Below you will find mean nearest-neighbour distance and surface energy of 10 films with (110) faces. The numbers come from PET-MAD-S 1.6 calculations run in UPET 0.3.1.

\begin{tabular}{lrrrr}
\hline
crystal & crystal structure & film & mean nearest-neighbour distance (Å) & surface energy (J/m²) \\
\hline
AlN(110) & zinc blende & 9.3 Å & 1.84 & 2.49 \\
Sc4AlN5(110) & I4/mmm & 8.9 Å & 2.11 & 1.30 \\
ScInN2(110) & P4/mmm & 11.4 Å & 2.25 & 1.13 \\
LiPd2Ge(110) & Heusler & 10.6 Å & 2.56 & 0.88 \\
SnSeS(110) & Imma & 10.6 Å & 2.57 & 0.35 \\
CdTe(110) & zinc blende & 4.7 Å & 2.76 & 0.24 \\
Al(110) & fcc & 8.5 Å & 2.77 & 1.13 \\
HgTe(110) & zinc blende & 9.2 Å & 2.78 & 0.19 \\
YHg(110) & CsCl type & 13.0 Å & 3.20 & 1.06 \\
K(110) & bcc & 18.7 Å & 4.60 & 0.11 \\
\hline
\end{tabular}

For surface energy, the range runs from 0.11 J/m² for K(110) up to 2.49 J/m² for AlN(110). In most cases a larger mean nearest-neighbour distance goes along with a lower surface energy. The trend breaks for YHg(110) and CdTe(110). With 3.20 Å against 2.76 Å, the mean nearest-neighbour distance of YHg(110) is larger, while its surface energy of 1.06 J/m² is higher than the 0.24 J/m² of CdTe(110).